# Isotopically pure lattice thermal conductivity at 300 K, Debye temperature, phonon-limited hole mobility at 300 K and Poisson's ratio of crystals of space group P-4m2

I ran PBEsol calculations in Quantum ESPRESSO for 8 crystals of space group P-4m2, and the table collects the resulting isotopically pure lattice thermal conductivity at 300 K, Debye temperature, phonon-limited hole mobility at 300 K and Poisson's ratio. The mobility also draws on other calculations: HSE06 bands from VASP, and GGA electron–phonon couplings from Quantum ESPRESSO.

| crystal | lattice thermal conductivity at 300 K, single isotopes (W/(m K)) | elastic Debye temperature (K) | hole mobility at 300 K (cm²/(V s)) | Poisson's ratio |
|---|---|---|---|---|
| AlBP2 | 91 | 702 | 402.05 | 0.234 |
| GaBP2 | 86 | 618 | 634.77 | 0.212 |
| AlBAs2 | 80 | 477 | 837.38 | 0.233 |
| GaAlP2 | 48 | 472 | 134.44 | 0.261 |
| InBN2 | 38 | 651 | 85.49 | 0.278 |
| AlInP2 | 35 | 375 | 183.23 | 0.287 |
| Zn2TeS | 13 | 270 | 184.66 | 0.307 |
| Cd2TeS | 4 | 180 | 114.41 | 0.365 |

Crystals with a higher isotopically pure lattice thermal conductivity at 300 K tend to have a lower Poisson's ratio, though this is a tendency rather than a strict rule. An example that does not fit is AlBP2 against GaBP2: 91 W/(m K) against 86 W/(m K) in isotopically pure lattice thermal conductivity at 300 K, but 0.234 against 0.212 in Poisson's ratio, so the Poisson's ratio of AlBP2 is higher. If you take only the 4 crystals that contain boron, their mean isotopically pure lattice thermal conductivity at 300 K is 74 W/(m K). For the others it is 25 W/(m K). Of all the entries, AlBP2 comes out with the highest isotopically pure lattice thermal conductivity at 300 K (91 W/(m K)) and Cd2TeS with the lowest (4 W/(m K)).